Calculated density of states near the Fermi level and Fermi velocity of crystals of the Cu3Au type

Calculated density of states near the Fermi level and Fermi velocity (method LDA, code Elk) are tabulated for 15 crystals of the Cu3Au type. Geometries were taken from a prior relaxation with PBEsol. No calculation is involved in the mean atomic mass. It is fixed by the formula.

| crystal | DOS within 0.2 eV of the Fermi level (states/eV per atom) | mean atomic mass (u) | mean Fermi velocity (×10⁵ m/s) |
|---|---|---|---|
| CdAu3 | 0.3 | 175.8 | 11.737 |
| InPt3 | 0.7 | 175.0 | 3.961 |
| PdPt3 | 1.8 | 172.9 | 3.097 |
| ZrPt3 | 0.2 | 169.1 | 3.732 |
| ZrIr3 | 0.7 | 167.0 | 5.225 |
| LiAu3 | 0.3 | 149.5 | 7.296 |
| TaRh3 | 0.5 | 122.4 | 5.397 |
| TaRu3 | 1.1 | 121.0 | 4.773 |
| HfRu3 | 1.1 | 120.4 | 4.456 |
| Cu3As | 0.3 | 66.4 | 9.217 |
| MnZn3 | 0.6 | 62.8 | 4.375 |
| Cr3Ge | 1.4 | 57.2 | 2.298 |
| Fe3Ni | 2.1 | 56.6 | 2.432 |
| Mg3In | 0.4 | 46.9 | 10.506 |
| Li3As | 0.5 | 23.9 | 4.755 |

Crystals with a higher density of states near the Fermi level tend to have a lower Fermi velocity. The trend does not hold for ZrIr3 compared with ZrPt3. With a density of states near the Fermi level of 0.7 states/eV per atom against 0.2 states/eV per atom, ZrIr3 still has the higher Fermi velocity, 5.225 ×10⁵ m/s against 3.732 ×10⁵ m/s. Of all entries, the Fermi velocity is highest for CdAu3, at 11.737 ×10⁵ m/s, and lowest for Cr3Ge, at 2.298 ×10⁵ m/s.